This table holds calculated density of states near the Fermi level, band gap and mean nearest-neighbour distance for 9 films that contain mercury. The method was PBE, run in the unnamed code.

```
crystal,crystal structure,film,DOS within 0.2 eV of the Fermi level (states/eV per atom),band gap (eV),mean nearest-neighbour distance (Å)
MgHgS2(110),P4/mmm,13.6 Å,0.2,0.000,2.6514
ZnHgPd2(101),–,"9 Å, Hg at the surface",0.3,0.000,2.6422
Au9HgSn2(100),C2,13.2 Å,0.3,0.000,2.8326
NaHg2(10-10),P6/mmm,13.4 Å,0.4,0.000,3.1442
GaHg2PtPb2(11-20),R-3m,9.5 Å,0.4,0.000,2.8609
SrAg2Hg(001),Cmcm,11.3 Å,0.5,0.000,2.9536
FeHgPt2(110),P4/mmm,4.1 Å,0.7,0.000,2.6666
Sr3Hg2(100),P4/mbm,4.6 Å,0.8,0.000,3.3042
TiCo2Hg(110),Heusler,6.4 Å,0.9,0.000,2.4689
```

Sorting by density of states near the Fermi level does not sort by mean nearest-neighbour distance. In this set they seem unrelated. The mean nearest-neighbour distance ranges from 2.4689 Å for TiCo2Hg(110) to 3.3042 Å for Sr3Hg2(100).